Table of surface energy and mean nearest-neighbour distance, films with (001) faces that contain indium

The table holds calculated surface energy and mean nearest-neighbour distance of 14 films with (001) faces that contain indium. Method: PET-OMat-S. Program: UPET.

```
crystal	crystal structure	film	surface energy (J/m²)	mean nearest-neighbour distance (Å)
AlGaInN3(001)	P2_1	9.8 Å	1.82	1.92
ScInO3(001)	C2/m	13.1 Å	0.72	2.10
Sc4InN5(001)	I4/m	4.5 Å	0.98	2.17
In2B(001)	Pnnm	7.6 Å	0.57	2.30
InN(001)	rock salt	18.6 Å	0.66	2.34
Ca2InN(001)	Cmcm	7.5 Å	0.53	2.52
In2AsP(001)	P2_13	11.1 Å	0.38	2.57
In2Ni3Sb2(001)	C2/m	10.3 Å	0.89	2.57
In2Ni3Bi2(001)	C2/m	10.4 Å	0.68	2.60
Na2InCuP2(001)	P-4m2	7.1 Å	0.22	2.76
InSb(001)	Pa-3	4.0 Å	0.22	2.84
SrIn2Pt(001)	Cmcm	4.0 Å	0.78	2.89
In(001)	I-43d	9.0 Å	0.36	3.09
InI(001)	Cmcm	7.0 Å	0.12	3.20
```

Sorted by mean nearest-neighbour distance, the crystals show a mostly falling surface energy. A crystal with a larger mean nearest-neighbour distance usually has a lower surface energy. SrIn2Pt(001) does not follow this. Its mean nearest-neighbour distance is larger than that of Ca2InN(001), 2.89 Å against 2.52 Å. Yet its surface energy is higher: 0.78 J/m² against 0.53 J/m².

A further exception follows. In2Ni3Sb2(001) has a larger mean nearest-neighbour distance than In2B(001) (2.57 Å against 2.30 Å). Its surface energy is higher (0.89 J/m² against 0.57 J/m²). Of the crystals in the table, 4 contain nitrogen. Mean surface energy of this group: 1.00 J/m². Mean surface energy of the others: 0.49 J/m². The surface energy is highest for AlGaInN3(001) (1.82 J/m²) and lowest for InI(001) (0.12 J/m²).